**Computed distance to the site's neighbours, substitution energy and change in volume per atom for a set of point defects in crystals that contain sulfur**

Calculations with PBEsol in VASP 6.6.1 give the distance to the site's neighbours, substitution energy and change in volume per atom of the 9 point defects in crystals that contain sulfur listed below.

| crystal | crystal structure | defect | mean distance to neighbours (Å) | substitution energy (eV) | change in volume (%) |
|---|---|---|---|---|---|
| RbCu4S3 | P4/mmm | Se-doped, cell of 32 atoms | 2.5234 | 0.212 | 1.11 |
| MgCd2SeS2 | Cm | P-doped, −2.4% biaxial strain in the (11-20) plane, cell of 24 atoms | 2.4727 | 2.541 | 0.25 |
| Co2NiS4 | spinel | Fe-doped, cell of 28 atoms | 2.0835 | 0.329 | -0.33 |
| CuInS2 | I-42d | Pb-doped, cell of 32 atoms | 2.7773 | 1.707 | 5.19 |
| ZrSiS | P4/nmm | Sn-doped, −2.4% biaxial strain in the (001) plane, cell of 24 atoms | 2.8106 | 5.141 | 1.46 |
| In2CuS4 | spinel | Ge-doped, cell of 28 atoms | 2.4543 | 0.271 | -1.55 |
| Re3MoTe4S4 | R3m | Cl-doped, cell of 24 atoms | 2.3896 | 1.355 | -0.02 |
| MgZn3SeS3 | R3m | Cu-doped, cell of 32 atoms | 2.3046 | 1.690 | -0.79 |
| GaAgSeS | P-4 | Zn-doped, cell of 32 atoms | 2.3161 | 0.768 | -0.21 |

Pb-doped CuInS2 has the largest change in volume per atom in the table, 5.19 %, and Ge-doped In2CuS4 has the smallest, at -1.55 %. Crystals with a larger distance to the site's neighbours mostly have a larger change in volume per atom as well. Ge-doped In2CuS4 and Fe-doped Co2NiS4 go against the tendency. With 2.4543 Å against 2.0835 Å, the distance to the site's neighbours of Ge-doped In2CuS4 is larger, while its change in volume per atom, -1.55 %, is smaller than that of Fe-doped Co2NiS4, -0.33 %.

The defects are neutral, and their energies refer to atoms exchanged with the pure elements.